Comparing formation energy and mean nearest-neighbour distance in crystals that contain hafnium

Each row is one of 10 crystals that contain hafnium, with its formation energy and mean nearest-neighbour distance as calculated with r2SCAN in VASP.

| crystal | structure | formation energy (eV/atom) | mean nearest-neighbour distance (Å) |
|---|---|---|---|
| HfTi2MoO8 | Imm2 | -3.13 | 1.969 |
| MgHf4ZnO10 | Amm2 | -3.47 | 2.007 |
| Hf3NbO8 | Cmmm | -3.51 | 2.170 |
| HfTiTe4 | Cmmm | -0.76 | 2.766 |
| HfAlCoCu | Pmm2 | -0.10 | 2.463 |
| NaLaHfNbO6 | F-43m | -3.23 | 2.172 |
| ZrHf3Se8 | Pmmm | -1.14 | 2.786 |
| HfSnO4 | P4/mmm | -2.70 | 2.189 |
| HfCoPdSi2 | Cmme | -0.68 | 2.391 |
| HfZnBi | P4/mmm | 0.06 | 3.044 |

If we look down the mean nearest-neighbour distance column, HfZnBi has the largest mean nearest-neighbour distance, 3.044 Å, while HfTi2MoO8 has the smallest mean nearest-neighbour distance, 1.969 Å. There's a trend here: go to a larger mean nearest-neighbour distance and the formation energy tends to be higher too. Take Hf3NbO8 and HfTi2MoO8, though. The mean nearest-neighbour distance of Hf3NbO8 is larger, 2.170 Å to 1.969 Å, but its formation energy, at -3.51 eV/atom, is lower than the -3.13 eV/atom of HfTi2MoO8.